Using CP2K with PBE+D3, we calculated the mean nearest-neighbour distance, energy above the bulk and band gap for 9 sheets that contain selenium. The table shows what came out.

```json
[
  {"crystal": "Bi2Se2S", "form": "single layer", "mean nearest-neighbour distance (Å)": 2.899, "energy above the bulk (J/m²)": 0.371, "band gap (eV)": 0.933},
  {"crystal": "InSe", "form": "2 layers", "mean nearest-neighbour distance (Å)": 2.676, "energy above the bulk (J/m²)": 0.300, "band gap (eV)": 0.933},
  {"crystal": "GaInSe2", "form": "2 layers", "mean nearest-neighbour distance (Å)": 2.587, "energy above the bulk (J/m²)": 0.302, "band gap (eV)": 0.923},
  {"crystal": "SnSeS", "form": "single layer", "mean nearest-neighbour distance (Å)": 2.667, "energy above the bulk (J/m²)": 0.315, "band gap (eV)": 0.913},
  {"crystal": "InBiSe3", "form": "single layer", "mean nearest-neighbour distance (Å)": 2.791, "energy above the bulk (J/m²)": 0.350, "band gap (eV)": 0.660},
  {"crystal": "Sb4Te3Se2S", "form": "single layer", "mean nearest-neighbour distance (Å)": 2.920, "energy above the bulk (J/m²)": 0.363, "band gap (eV)": 0.638},
  {"crystal": "Sb2Se3", "form": "2 layers", "mean nearest-neighbour distance (Å)": 2.858, "energy above the bulk (J/m²)": 0.363, "band gap (eV)": 0.314},
  {"crystal": "GaInTeSe", "form": "2 layers", "mean nearest-neighbour distance (Å)": 2.654, "energy above the bulk (J/m²)": 0.312, "band gap (eV)": 0.230},
  {"crystal": "Bi3Se4", "form": "single layer", "mean nearest-neighbour distance (Å)": 2.927, "energy above the bulk (J/m²)": 0.377, "band gap (eV)": 0.000}
]
```

Of the crystals in the table, Bi3Se4 has the highest energy above the bulk, at 0.377 J/m², and InSe has the lowest energy above the bulk, at 0.300 J/m². Crystals with a larger mean nearest-neighbour distance mostly have a higher energy above the bulk as well. Not every pair fits. InSe has a mean nearest-neighbour distance of 2.676 Å and GaInTeSe one of 2.654 Å, so the mean nearest-neighbour distance of InSe is larger, but the energy above the bulk of InSe is lower: 0.300 J/m², compared with 0.312 J/m² for GaInTeSe. The mean energy above the bulk is 0.316 J/m² for the 4 crystals that contain indium and 0.358 J/m² for those that do not.